For 7 crystals of space group Fd-3m that contain oxygen, the table gives formation energy and lattice parameter a. The values come from PBE+U calculations that I run in VASP. The column with the mean atomic mass needs no calculation beyond the formula.

| crystal | formation energy (eV/atom) | mean atomic mass (u) | a (Å) |
|---|---|---|---|
| LiCoO2 | -1.776 | 24.47 | 8.043 |
| Ni2Pb2OF6 | -2.241 | 60.16 | 10.891 |
| Dy2V2O7 | -3.245 | 48.99 | 10.112 |
| Lu2V2O7 | -3.266 | 51.26 | 9.980 |
| Gd2Ti2O7 | -3.724 | 47.48 | 10.266 |
| Gd2Zr2O7 | -3.905 | 55.36 | 10.643 |
| Gd2Hf2O7 | -3.988 | 71.22 | 10.595 |

On the whole, the lattice parameter a rises with the mean atomic mass: where the mean atomic mass is higher, the lattice parameter a tends to be larger too. Compare Lu2V2O7 with Gd2Ti2O7. The mean atomic mass is 51.26 u for Lu2V2O7 and 47.48 u for Gd2Ti2O7. The lattice parameter a is 9.980 Å and 10.266 Å. So Lu2V2O7 has the higher mean atomic mass and yet the smaller lattice parameter a. The lattice parameter a is largest for Ni2Pb2OF6, at 10.891 Å, and smallest for LiCoO2, at 8.043 Å.